# Table of minimum direct gaps for crystals of space group Cm that contain phosphorus

For 11 crystals of space group Cm that contain phosphorus, the minimum direct gaps given below were calculated with PBEsol using GPAW. All structures are those obtained by prior relaxation with r2SCAN. The column for mean atomic mass reflects the formula alone, not the calculations.

\begin{tabular}{lrr}
\hline
crystal & mean atomic mass (u) & minimum direct gap (eV) \\
\hline
Al3Ga2P5 & 37.53 & 2.00 \\
Al5As4P & 46.56 & 1.84 \\
Al5GaAs5P & 50.85 & 1.61 \\
AlGaInP3 & 50.74 & 1.59 \\
Al5InAs5P & 54.61 & 1.46 \\
AlGaIn2P4 & 56.28 & 1.16 \\
AlIn3P4 & 61.92 & 1.07 \\
Ga5As4P & 67.93 & 0.70 \\
Ga6As5P & 68.66 & 0.67 \\
In4BP5 & 62.50 & 0.58 \\
GaIn3P4 & 67.26 & 0.57 \\
\hline
\end{tabular}

Crystals with a larger minimum direct gap generally have a lower mean atomic mass. Although the minimum direct gap of Ga5As4P is larger than that of In4BP5 (0.70 eV against 0.58 eV), its mean atomic mass is higher (67.93 u against 62.50 u).

The comparison of Ga6As5P with GaIn3P4 also runs counter to the tendency. The minimum direct gap of Ga6As5P is larger (0.67 eV against 0.57 eV), while its mean atomic mass (68.66 u) is higher than that of GaIn3P4 (67.26 u). The mean minimum direct gap is 1.53 eV for the 7 crystals that contain aluminium and 0.63 eV for the remainder. The largest minimum direct gap, 2.00 eV, belongs to Al3Ga2P5, the smallest, 0.57 eV, to GaIn3P4.